# Refractive index, birefringence and minimum direct gap across a set of crystals of three elements

The table below lists the refractive index, birefringence and minimum direct gap of 6 crystals of three elements, which I calculated with PBE+D3(BJ) in Quantum ESPRESSO 7.5. Before these runs, the structures had already been relaxed with PBE. The mean atomic mass was not a result of the calculations but followed from the formula.

```
crystal,structure,long-wavelength refractive index,"birefringence, extraordinary less ordinary index",minimum direct gap (eV),mean atomic mass (u)
AgNO3,R3m,1.8,-0.348,2.19,34.0
KNO3,R3m,1.5,-0.201,3.00,20.2
RbClO3,R3m,1.5,-0.117,5.28,33.8
LiAlO2,R-3m,1.8,-0.057,6.31,16.5
Li2ClF,P4/mmm,1.6,-0.038,6.61,17.1
SiPbO3,cubic perovskite,2.4,0.000,3.29,56.7
```

There was a general tendency for a higher mean atomic mass to go with a smaller minimum direct gap. This did not hold for RbClO3 compared with KNO3. With a higher mean atomic mass of 33.8 u against 20.2 u, RbClO3 still had a larger minimum direct gap, 5.28 eV against 3.00 eV. Similar mean atomic mass did not mean similar minimum direct gap here: AgNO3 and RbClO3 had 34.0 u and 33.8 u, but 2.19 eV and 5.28 eV. The smallest minimum direct gap belonged to AgNO3 (2.19 eV) and the largest minimum direct gap to Li2ClF (6.61 eV).